# Data brief: longitudinal speed of sound, elastic constant C11 and elastic constant C44 of crystals that contain aluminium

The table lists the longitudinal speed of sound, elastic constant C11 and elastic constant C44 of 15 crystals that contain aluminium, calculated with PBEsol in the unnamed plane-wave code.

```
crystal             longitudinal speed of sound (km/s)  C11 (GPa)  C44 (GPa)
AlGaIn2Sb4 (P-4m2)                                3.81      81.23       30.4
Al10WMo (P312)                                    7.28     249.74      110.2
Al3CuP2S2 (P-4m2)                                 6.95     155.89       50.5
Ti4Al3 (P6_3/m)                                   7.18     207.81       67.8
AlRh7 (Fm-3m)                                     6.44     412.24      197.4
AlGa4P5 (R3m)                                     6.37     163.10       45.5
Al2Ga3SbP4 (R3m)                                  5.75     131.07       37.1
Sc3AlO (Pm-3m)                                    7.53     201.50       73.3
TiNbAlC (P-6m2)                                   7.81     329.14      132.3
HfTaAl4 (F-43m)                                   5.78     283.11       88.8
Al3InN4 (I4/mmm)                                  9.12     366.09      221.2
ZnAl2SiAs4 (I-42m)                                5.54     111.34       54.0
AlRu2Mo (Heusler)                                 6.36     358.47      118.8
LaAl (CsCl type)                                  4.34      75.03       53.8
Zn2AlAgO4 (I-42m)                                 5.57     174.59       31.2
```

As a tendency, a higher elastic constant C44 goes with a higher longitudinal speed of sound. Compare AlRh7 with Sc3AlO: the elastic constant C44 is 197.4 GPa against 73.3 GPa, so higher for AlRh7, while the longitudinal speed of sound of AlRh7 is lower, 6.44 km/s against 7.53 km/s. Al3InN4 has the highest longitudinal speed of sound (9.12 km/s), while AlGaIn2Sb4 has the lowest longitudinal speed of sound (3.81 km/s). Splitting the table, the 3 crystals that contain gallium give a mean longitudinal speed of sound of 5.31 km/s, and the rest give 6.66 km/s.